For 13 crystals that contain iodine, mean nearest-neighbour distance and band gap were calculated with PBE+D3(BJ) using CP2K 2026.2. The results are given below.

| crystal | mean nearest-neighbour distance (Å) | band gap (eV) |
|---|---|---|
| SrCaPI (Pmm2) | 2.862 | 0.735 |
| Bi2Sb2P3I3 (Cm) | 2.745 | 0.000 |
| Cs2Pb2I3Cl3 (P-4m2) | 3.192 | 1.733 |
| KLiI2 (P4/mmm) | 3.290 | 3.487 |
| CaCdAsI (Pmm2) | 2.760 | 1.105 |
| Zn2PI (P3m1) | 2.414 | 0.794 |
| CsI (rock salt) | 3.860 | 3.945 |
| AgI (rock salt) | 3.019 | 0.595 |
| CaZnAsI (Pmm2) | 2.658 | 1.089 |
| Ca4SbI5 (I4/mmm) | 3.093 | 1.931 |
| SrZnAsI (Pmm2) | 2.737 | 0.929 |
| Sn2INF4 (Pmmm) | 2.239 | 0.000 |
| AsI3 (P-31m) | 2.880 | 1.815 |

Of the crystals in the table, 3 contain phosphorus. Their mean band gap is 0.510 eV, compared with 1.663 eV for the others. The data show a tendency for a larger mean nearest-neighbour distance to go with a larger band gap. Compare AgI (mean nearest-neighbour distance 3.019 Å, band gap 0.595 eV) with CaZnAsI (mean nearest-neighbour distance 2.658 Å, band gap 1.089 eV). Here the crystal with the larger mean nearest-neighbour distance has the smaller band gap.